### Formation energies of crystals of four elements

For 10 crystals of four elements, formation energies were calculated with PBE using CP2K and are tabulated below. Mean atomic masses follow from the formulas, not from the calculations.

| crystal | structure | formation energy (eV/atom) | mean atomic mass (u) |
|---|---|---|---|
| SnPbTeS | Pmmn | -0.400 | 121 |
| Ge2Sn2TeO | P4mm | 0.016 | 88 |
| ScFeBiO | P4/nmm | -1.376 | 81 |
| LaTaFe4Si4 | C2/m | -0.338 | 66 |
| Rb2MnAuCl6 | P-3m1 | -1.273 | 64 |
| TiNbGeC | R3m | -0.635 | 56 |
| Sr2ZrIrO6 | P4/mmm | -2.401 | 55 |
| VGaSb4O10 | Cm | -1.466 | 48 |
| ScGaInN3 | Pm | -0.634 | 45 |
| Sr2ZrSi2O8 | P4bm | -3.012 | 35 |

On the whole, the mean atomic mass is higher where the formation energy is higher. ScGaInN3 is an exception: its formation energy is higher than that of ScFeBiO (-0.634 eV/atom against -1.376 eV/atom), yet its mean atomic mass is lower (45 u against 81 u).